We compute the electron affinity and minimum direct gap of 12 films with (11-20) faces with r2SCAN, using GPAW, and collect the results in the table below.

\begin{tabular}{lrrrr}
\hline
crystal & crystal structure & film & electron affinity (eV) & minimum direct gap (eV) \\
\hline
SiGe(11-20) & wurtzite & 3.9 Å, H-capped & 2.4 & 3.58 \\
NaLuS2(11-20) & R-3m & 3.9 Å & 2.4 & 3.55 \\
MgZn2Te3(11-20) & P3m1 & 4.4 Å & 2.8 & 3.03 \\
MgCdTe2(11-20) & P3m1 & 4.6 Å & 3.0 & 3.05 \\
Cd2PI(11-20) & P3m1 & 4.3 Å & 3.3 & 2.93 \\
YH2Cl(11-20) & P6/mmm & 15.2 Å & 3.4 & 1.38 \\
Tl3AsSe3(11-20) & R3m & 14.7 Å & 3.5 & 1.30 \\
AlP(11-20) & wurtzite & 11.6 Å & 3.8 & 2.23 \\
Cd2PCl(11-20) & R3m & 6.5 Å & 3.9 & 1.69 \\
InAs(11-20) & wurtzite & 6.4 Å & 4.1 & 1.48 \\
GaAlAs2(11-20) & R3m & 12.2 Å & 4.1 & 1.69 \\
ZnCdO2(11-20) & R3m & 6.9 Å & 4.6 & 1.15 \\
\hline
\end{tabular}

The 3 crystals that contain arsenic have a mean electron affinity of 3.9 eV, and the remaining ones a mean electron affinity of 3.3 eV. The minimum direct gap and the electron affinity run in opposite directions: where the minimum direct gap is larger, the electron affinity is usually smaller. GaAlAs2(11-20) and Tl3AsSe3(11-20) illustrate a departure: the minimum direct gap is 1.69 eV for GaAlAs2(11-20) and 1.30 eV for Tl3AsSe3(11-20), but the electron affinity of GaAlAs2(11-20) (4.1 eV) is larger than that of Tl3AsSe3(11-20) (3.5 eV).